**Comparing ionisation energy, electron affinity and minimum direct gap across films with (110) faces that contain tellurium**

Here we have calculated the ionisation energy, electron affinity and minimum direct gap for 10 films with (110) faces that contain tellurium, using PBE as the method and GPAW as the program, and collected the results in a table. The structures used here were not relaxed with the same method but had been relaxed beforehand with PBEsol.

```
crystal,crystal structure,film,ionisation energy (eV),electron affinity (eV),minimum direct gap (eV)
Pb3TeSe2(110),I4/mmm,9.3 Å,4.3,3.8,0.55
PbTe(110),rock salt,18.2 Å,4.5,3.7,0.79
HgTe(110),–,"12 Å, Te at the surface",4.7,4.3,0.46
AlCuTe2(110),I-42d,8.5 Å,4.8,3.9,1.19
ZnTe(110),zinc blende,15.0 Å,5.1,3.4,1.73
InTe(110),C2/m,12.4 Å,5.1,4.9,0.65
BeTe(110),zinc blende,17.8 Å,5.2,3.6,2.10
CdTe(110),zinc blende,11.5 Å,5.2,3.8,1.40
ZnCdTe2(110),I-42d,8.9 Å,5.2,3.6,1.65
In2TeS(110),Pmn2_1,7.8 Å,5.4,4.6,0.80
```

If we sort the table by minimum direct gap, BeTe(110) comes out on top with 2.10 eV, and HgTe(110) sits at the bottom with 0.46 eV. The minimum direct gap and the electron affinity generally move in opposite directions here: where the minimum direct gap is larger, the electron affinity is usually smaller. The comparison of In2TeS(110) with Pb3TeSe2(110) goes against the trend. Although In2TeS(110) has the larger minimum direct gap of the two, 0.80 eV rather than 0.55 eV, its electron affinity is larger: 4.6 eV against 3.8 eV.